This table records the mean nearest-neighbour distance, formation energy and density calculated for 11 crystals of space group Pmn2_1. CP2K 2026.2 was used with PBEsol throughout.

```
crystal,mean nearest-neighbour distance (Å),formation energy (eV/atom),density (g/cm³)
Ba2CdHgS4,2.66,-1.324,5.5
ZrTaSi2,2.54,-0.752,8.4
PtIrGe2,2.48,-0.398,13.8
Pd2SiGe,2.48,-0.525,8.4
Ru2SiGe,2.46,-0.370,8.9
PtRuSiGe,2.45,-0.527,11.1
PtIrSiGe,2.44,-0.554,13.3
NbCo2MoSi2,2.36,-0.616,7.9
TiCo2MoSi2,2.35,-0.696,7.1
CdTeO4,1.93,-0.742,5.6
CdSO4,1.62,-1.448,4.7
```

Crystals with a higher density mostly had a higher formation energy as well. The tendency did not hold for ZrTaSi2 and TiCo2MoSi2. ZrTaSi2 had a density of 8.4 g/cm³ and a formation energy of -0.752 eV/atom, while TiCo2MoSi2 had 7.1 g/cm³ and -0.696 eV/atom, so the higher density came with the lower formation energy.

A further exception was found for PtIrSiGe and Pd2SiGe: PtIrSiGe had the higher density (13.3 g/cm³ against 8.4 g/cm³), yet its formation energy was lower than that of Pd2SiGe (-0.554 eV/atom against -0.525 eV/atom). The 3 crystals that contain cadmium had a mean formation energy of -1.171 eV/atom, the others one of -0.555 eV/atom.